Density and Debye temperature calculated for crystals of two elements

The density and Debye temperature of 16 crystals of two elements are listed in the table below. All values were calculated at the r2SCAN level with VASP 6.6.1.

\begin{tabular}{lrrr}
\hline
crystal & structure & density (g/cm³) & elastic Debye temperature (K) \\
\hline
TaW & CsCl type & 17.97 & 250.7 \\
TaCd3 & Cu3Au type & 11.10 & 270.6 \\
YAu & CsCl type & 10.28 & 219.0 \\
Ni3Ru & Cu3Au type & 10.20 & 470.2 \\
YPd3 & Cu3Au type & 9.84 & 316.8 \\
WO3 & R-3c & 7.32 & 426.3 \\
YGa3 & Cu3Au type & 6.46 & 314.6 \\
Sc2Se3 & Immm & 4.41 & 318.8 \\
SiGe & P-3m1 & 3.92 & 474.7 \\
Be2Ge & antifluorite & 3.91 & 573.4 \\
Al2O3 & C2/m & 3.62 & 887.3 \\
GeS2 & P3\_121 & 3.25 & 261.3 \\
SiC & P6\_3mc & 3.23 & 1196.0 \\
Si3C & Imm2 & 2.69 & 798.2 \\
Be2C & antifluorite & 2.46 & 1692.4 \\
MgH2 & Pnma & 1.80 & 658.5 \\
\hline
\end{tabular}

The density ranges from 1.80 g/cm³ for MgH2 to 17.97 g/cm³ for TaW. On the whole, crystals with a higher density are found to have a lower Debye temperature. Contrary to this tendency, Ni3Ru has a higher density than GeS2 (10.20 g/cm³ against 3.25 g/cm³), while its Debye temperature is higher (470.2 K against 261.3 K). For GeS2 and SiC, the density is practically identical, at 3.25 g/cm³ and 3.23 g/cm³, whereas the Debye temperature differs markedly, at 261.3 K and 1196.0 K. Averaged over the 3 crystals that contain carbon, the density is 2.79 g/cm³. For the rest of the table, the average is 7.24 g/cm³.